This table gives refractive index and band gap for 6 crystals of three elements. Calculations done in the unnamed plane-wave code at the r2SCAN level.

| crystal | structure | long-wavelength refractive index | band gap (eV) |
|---|---|---|---|
| Ca4As2O | I4/mmm | 2.631 | 1.584 |
| NbBiO4 | P2/c | 2.510 | 2.549 |
| GaInO3 | P6_3/mmc | 2.023 | 2.221 |
| KTaO3 | R-3 | 1.831 | 5.085 |
| K2Na3F5 | I4/mmm | 1.370 | 6.720 |
| CaSO4 | F-43m | 1.333 | 5.722 |

Most crystals here follow one pattern. The higher the refractive index, the smaller the band gap. A few break it. NbBiO4 is an exception with respect to GaInO3. Its refractive index is higher (2.510 against 2.023), but its band gap is larger (2.549 eV against 2.221 eV). K2Na3F5 has the largest band gap in the table, 6.720 eV. Ca4As2O has the smallest, 1.584 eV.